# Calculated band gaps for crystals that contain oxygen

For this report, 13 crystals that contain oxygen were studied. Their band gaps, as calculated with LDA in the unnamed plane-wave code, are shown in the table. The mean atomic mass in the table is not a result of the calculations. It follows directly from the formula of each crystal.

<table>
<tr><th>crystal</th><th>structure</th><th>band gap (eV)</th><th>mean atomic mass (u)</th></tr>
<tr><td>BiBrO</td><td>P4/nmm</td><td>2.04</td><td>101.6</td></tr>
<tr><td>Hf2N2O</td><td>C2/m</td><td>1.87</td><td>80.2</td></tr>
<tr><td>In2O3</td><td>corundum</td><td>1.29</td><td>55.5</td></tr>
<tr><td>Li2O</td><td>antifluorite</td><td>4.96</td><td>10.0</td></tr>
<tr><td>SiO2</td><td>P4_12_12</td><td>5.55</td><td>20.0</td></tr>
<tr><td>K2WO4</td><td>C2/m</td><td>4.60</td><td>46.6</td></tr>
<tr><td>CrO2</td><td>rutile</td><td>0.00</td><td>28.0</td></tr>
<tr><td>K2O</td><td>antifluorite</td><td>2.01</td><td>31.4</td></tr>
<tr><td>Al2O3</td><td>Cm</td><td>4.20</td><td>20.4</td></tr>
<tr><td>CaWO4</td><td>I4_1/a</td><td>4.07</td><td>48.0</td></tr>
<tr><td>Na2CrO4</td><td>Cmcm</td><td>2.79</td><td>23.1</td></tr>
<tr><td>SiO2</td><td>P3_221</td><td>5.83</td><td>20.0</td></tr>
<tr><td>Ag3O</td><td>P-31m</td><td>0.00</td><td>84.9</td></tr>
</table>

BiBrO and K2O are almost equal in band gap, at 2.04 eV and 2.01 eV, yet they differ clearly in mean atomic mass, which is 101.6 u for BiBrO and 31.4 u for K2O. The band gap and the mean atomic mass tend to move in opposite directions, so a larger band gap usually comes with a lower mean atomic mass. BiBrO departs from this tendency: its band gap is larger than that of CrO2 (2.04 eV against 0.00 eV), yet its mean atomic mass is higher (101.6 u against 28.0 u).

The band gaps from LDA are usually below the measured band gaps.